## Table: lattice parameter a and Debye temperature for crystals of space group Fd-3m that contain oxygen

We ran MACE-MPA-0 calculations in MACE 0.3.16 on 16 crystals of space group Fd-3m that contain oxygen and collected their lattice parameter a and Debye temperature in the table below. Unlike the other columns, the mean atomic mass is simply worked out from the formula.

```
crystal   mean atomic mass (u)  a (Å)  elastic Debye temperature (K)
Sc2Ti2O7                 27.06   9.86                         725.58
MgNiO2                   28.75   8.52                         713.44
Cd2As2O7                 44.24   9.96                         544.43
Sn2As2O7                 45.39  10.36                         498.68
Nb2Cd2O7                 47.51  10.58                         492.99
SnO2                     50.24   8.97                         387.41
Lu2Ti2O7                 50.70  10.03                         543.21
CdNiO2                   50.78   9.01                         487.54
Cd2Sb2O7                 52.76  10.42                         485.00
Si2Bi2O7                 53.28   9.94                         492.61
In3O4                    58.35   9.41                         308.27
Lu2Zr2O7                 58.58  10.45                         480.92
Lu2Sn2O7                 63.58  10.33                         508.65
Cd2Bi2O7                 68.62  10.86                         352.35
Lu2Hf2O7                 74.45  10.38                         465.68
AuO2                     76.32   9.21                         264.33
```

If you sort by mean atomic mass, you will see the Debye temperature fall as the mean atomic mass rises for most of the crystals, though not for every one. For Lu2Sn2O7 and SnO2 the rule breaks down. The mean atomic mass is 63.58 u for Lu2Sn2O7 and 50.24 u for SnO2, while the Debye temperature is 508.65 K for Lu2Sn2O7 and 387.41 K for SnO2, so the Debye temperature of Lu2Sn2O7 is higher. Look at Cd2As2O7 544.43 K, Cd2Sb2O7 485.00 K, Cd2Bi2O7 352.35 K. One element is swapped for the next one down its group each time, and the Debye temperature decreases at every step.